# The volume per atom and density of crystals of space group Cmce

For 13 crystals of space group Cmce, the volume per atom and density were computed with PET-OMAD-S in UPET, and the results appear in the table. No calculation was needed for the mean atomic mass, which followed from each formula.

| crystal | volume per atom (Å³) | mean atomic mass (u) | density (g/cm³) |
|---|---|---|---|
| LaSb2 | 29.5 | 127.5 | 7.179 |
| LaSO | 19.2 | 62.3 | 5.390 |
| Ag2Te | 22.8 | 114.4 | 8.319 |
| WS3 | 23.9 | 70.0 | 4.865 |
| Sr3AlAs3 | 28.0 | 73.5 | 4.356 |
| Ga | 19.1 | 69.7 | 6.067 |
| Bi | 30.8 | 209.0 | 11.253 |
| In | 28.1 | 114.8 | 6.780 |
| BaSiN2 | 15.0 | 48.4 | 5.345 |
| Cu3AgO2 | 13.8 | 55.1 | 6.620 |
| CoGe2 | 14.0 | 68.1 | 8.091 |
| Ca2PN3 | 12.4 | 25.5 | 3.428 |
| Ag2AuBi2 | 22.5 | 166.1 | 12.285 |

The mean atomic mass and the volume per atom tended to go up together in this table. One exception was Ag2AuBi2 compared with Sr3AlAs3. Its mean atomic mass was higher, at 166.1 u versus 73.5 u, but its volume per atom, at 22.5 Å³, was smaller than the 28.0 Å³ of Sr3AlAs3. The largest volume per atom belonged to Bi (30.8 Å³), the smallest to Ca2PN3 (12.4 Å³).